Elastic constant C11 and volume per atom for a set of crystals of space group R3

Listed below are the elastic constant C11 and volume per atom of 8 crystals of space group R3, as calculated with PET-OMAD-S in UPET 0.3.1.

```
crystal	C11 (GPa)	volume per atom (Å³)
Hg2Ge2N3Cl3	147	16.953
Na2TiMoO6	199	11.294
Li7SbO6	166	9.253
Ag6SbPS6	47	20.731
Ta3MoSe6	161	19.494
Al3Ga3WO12	335	9.546
Mg2ZrTiS6	117	19.653
MgZnSn2O6	283	11.385
```

At the top end of the elastic constant C11 range stands Al3Ga3WO12 with 335 GPa. The bottom end is Ag6SbPS6 with 47 GPa. On the whole, elastic constant C11 and volume per atom move in opposite directions: where the elastic constant C11 is higher, the volume per atom tends to be smaller. For MgZnSn2O6 and Li7SbO6 the tendency is reversed: elastic constant C11 283 GPa against 166 GPa, volume per atom 11.385 Å³ against 9.253 Å³, so MgZnSn2O6 has the higher elastic constant C11 but the larger volume per atom. The 4 crystals that contain oxygen have a mean elastic constant C11 of 246 GPa. For the others, the mean is 118 GPa.